This table holds outward shift of the neighbours and maximum shift of a host atom for 14 point defects in crystals that contain tin. The values come from rev-vdW-DF2 calculations in VASP 6.6.1.

```
crystal,crystal structure,defect,mean outward shift of neighbours (Å),max. shift of a host atom (Å)
SnPbO2,P4/nmm,"Sn-on-Pb antisite, +1.6% biaxial strain in the (001) plane, cell of 32 atoms",-0.08,0.083
SnS2,CdI2 type,"S-on-Sn antisite, cell of 27 atoms",-0.10,0.101
PtSnS4,P3m1,"Sn-on-Pt antisite, cell of 24 atoms",0.17,0.183
NiSnCl2O2,Pmm2,"Cl vacancy (next to 2 Ni), cell of 23 atoms",0.00,0.185
MgSn3O4,Pmm2,"Sn vacancy (site 1 of 2), cell of 31 atoms",0.11,0.205
PtSn3Se8,P-3m1,"Pt-on-Sn antisite (site 2 of 2), cell of 36 atoms",-0.21,0.207
ZrSnSeS3,P3m1,"S-on-Sn antisite, cell of 24 atoms",-0.03,0.296
MgSnO2,Pm,"Mg-on-Sn antisite (site 1 of 3), cell of 24 atoms",0.02,0.321
ReMoSn2S8,Pmm2,"Re-on-Sn antisite (site 1 of 2), cell of 24 atoms",-0.21,0.352
PtSnSe2S2,Pm,"Pt-on-S antisite (next to 1 Pt and 2 Sn), cell of 24 atoms",-0.12,0.592
Ti2SnS6,P-31m,"Ti vacancy, cell of 26 atoms",-0.01,0.751
SnSe2,CdI2 type,"Sn vacancy, cell of 26 atoms",-0.10,1.005
TiSnSeS3,P3m1,"Ti vacancy (next to 3 S and 3 Se), cell of 35 atoms",-0.17,1.017
BaSnF4,P4/nmm,"F vacancy (next to 4 Ba), cell of 23 atoms",0.08,1.252
```

The F vacancy in BaSnF4 has the largest maximum shift of a host atom in the table (1.252 Å), and the Sn-on-Pb antisite in SnPbO2 has the smallest (0.083 Å). Across these entries, maximum shift of a host atom and outward shift of the neighbours vary without a clear connection.